### Computed mean nearest-neighbour distance, degree of spin polarisation near the Fermi level and density for crystals of space group Amm2

The entries in the table are the mean nearest-neighbour distance, degree of spin polarisation near the Fermi level and density of 9 crystals of space group Amm2, computed with PBE in VASP 6.6.1. Unlike the other columns, the mean atomic mass needs no calculation. It is fixed by the formula alone.

```
crystal	mean nearest-neighbour distance (Å)	mean atomic mass (u)	degree of spin polarisation (%)	density (g/cm³)
Fe2CoNiPd2	2.577	74	65	9.52
CoAuC2	1.713	70	52	8.47
Cd3NiS4	2.413	66	68	4.59
Co7Ru	2.463	64	32	9.48
FeCo	2.436	57	63	8.35
TaCr2CN2	2.091	54	31	9.78
WMoO5	1.910	51	4	6.35
CoCuC2	1.715	37	16	6.99
MnFeB2	1.979	33	29	6.72
```

If the crystals are compared in pairs, the one with the higher degree of spin polarisation near the Fermi level mostly has the higher mean atomic mass too. An exception is found in MnFeB2 and WMoO5, where the crystal with the higher degree of spin polarisation near the Fermi level, MnFeB2 (29 % against 4 %), has the lower mean atomic mass, 33 u against 51 u.